# Table of defect formation energy and maximum atomic spin moment for point defects in crystals that contain barium

This table collects defect formation energy and maximum atomic spin moment for 9 point defects in crystals that contain barium, all obtained from PBEsol calculations in VASP 6.6.1.

| crystal | crystal structure | defect | defect formation energy (eV) | max. spin moment of an atom (μB) |
|---|---|---|---|---|
| BaSrMn2O6 | P6_3/mmc | Ba-on-Sr antisite, cell of 40 atoms | 0.271 | 2.6 |
| Ba4Ta2O9 | P6_3/m | Ba vacancy (site 2 of 3), cell of 29 atoms | 8.302 | 0.3 |
| BaF2 | fluorite | Ba vacancy, cell of 23 atoms | 1.908 | 0.2 |
| BaIBr | – | I vacancy, sheet, cell of 35 atoms | 3.624 | 0.0 |
| BaLi3GaTe4 | P-43m | Te-on-Li antisite, cell of 36 atoms | 2.428 | 0.3 |
| Ba2TiRuO6 | P4/mmm | O vacancy (next to 2 Ru), cell of 29 atoms | 3.868 | 0.4 |
| Ba2CoWO6 | Fm-3m | O vacancy, cell of 29 atoms | 4.389 | 2.4 |
| Ba2BiSbCl2O4 | Amm2 | Cl vacancy (4-fold site), cell of 29 atoms | 4.020 | 0.0 |
| BaTiO3 | Pmm2 | Ti vacancy, +1.5% biaxial strain in the (100) plane, cell of 29 atoms | 14.505 | 0.4 |

Of all entries, the Ti vacancy in BaTiO3 has the highest defect formation energy (14.505 eV). The lowest belongs to the Ba-on-Sr antisite in BaSrMn2O6 (0.271 eV). The maximum atomic spin moment does not follow the defect formation energy in any clear way here. Defect energies are for neutral defects, with atoms exchanged with the pure elements.